Calculated values: minimum direct gap and volume per atom of crystals that contain indium

Below are 13 crystals that contain indium with their minimum direct gap and volume per atom. The values come from calculations with PBE, run in GPAW 26.7.0. Unlike the other values, the mean atomic mass follows directly from the formula.

```
crystal            mean atomic mass (u)  minimum direct gap (eV)  volume per atom (Å³)
NbInO4 (P2_1/c)                      45                    2.399                  11.7
In2SiGeO7 (Cm)                       40                    2.292                  12.9
InBiO3 (Pnma)                        74                    2.459                  14.2
SrLaInO4 (I4mm)                      58                    3.578                  15.7
In3Ru (P4_2/mnm)                    111                    0.598                  22.9
AlIn2P3 (I-4m2)                      58                    1.167                  24.3
GaIn2AsP2 (Imm2)                     73                    0.339                  25.5
AlIn4AsP4 (Cm)                       69                    0.604                  25.7
In2S3 (Imm2)                         65                    0.848                  27.7
LiIn2AgSe4 (I-4)                     83                    0.776                  28.0
LiInTe2 (I4/mcm)                     94                    0.603                  29.7
Li2AlInI6 (Fm-3m)                    92                    1.459                  42.9
Li2LuInI6 (Fm-3m)                   107                    2.199                  49.0
```

The mean atomic mass and the volume per atom tend to go together. A higher mean atomic mass usually comes with a larger volume per atom. One exception is In3Ru against In2S3. In3Ru has the higher mean atomic mass (111 u against 65 u), but its volume per atom is smaller: 22.9 Å³ against 27.7 Å³. InBiO3 and AlIn2P3 likewise do not follow the tendency. With 74 u, the mean atomic mass of InBiO3 is higher than the 58 u of AlIn2P3. Its volume per atom of 14.2 Å³ is nonetheless smaller than 24.3 Å³. Of these crystals, 4 contain lithium. Their mean volume per atom is 37.4 Å³, against 20.1 Å³ for the others. Of these crystals, Li2LuInI6 has the largest volume per atom, at 49.0 Å³. NbInO4 has the smallest volume per atom, at 11.7 Å³.